### Computed surface energy and minimum direct gap for films that contain aluminium

This table covers 9 films that contain aluminium. For each it gives surface energy and minimum direct gap, as calculated with r2SCAN using VASP.

| crystal | crystal structure | film | surface energy (J/m²) | minimum direct gap (eV) |
|---|---|---|---|---|
| Al3GaP2N2(11-20) | P3m1 | 3.5 Å | 0.48 | 3.09 |
| Li3AlGa2Se3S3(010) | Cm | 5.5 Å | 0.48 | 2.06 |
| AlGa4Sb5(100) | Imm2 | 4.4 Å | 0.48 | 1.51 |
| AlGa4Sb2As3(11-20) | R3m | 6.2 Å | 0.64 | 0.56 |
| Al3Ga2As5(11-20) | R3m | 6.0 Å | 0.85 | 0.74 |
| AlInP2(100) | P-4m2 | 10.0 Å | 0.86 | 1.67 |
| Al3GaIn2As3P3(010) | Cm | 6.1 Å | 0.87 | 0.88 |
| Y2ScAlO6(11-20) | P-6m2 | 5.3 Å | 1.32 | 3.48 |
| InAlN2(11-20) | P3m1 | 6.6 Å | 1.52 | 1.22 |

The minimum direct gap does not follow the surface energy in any clear way.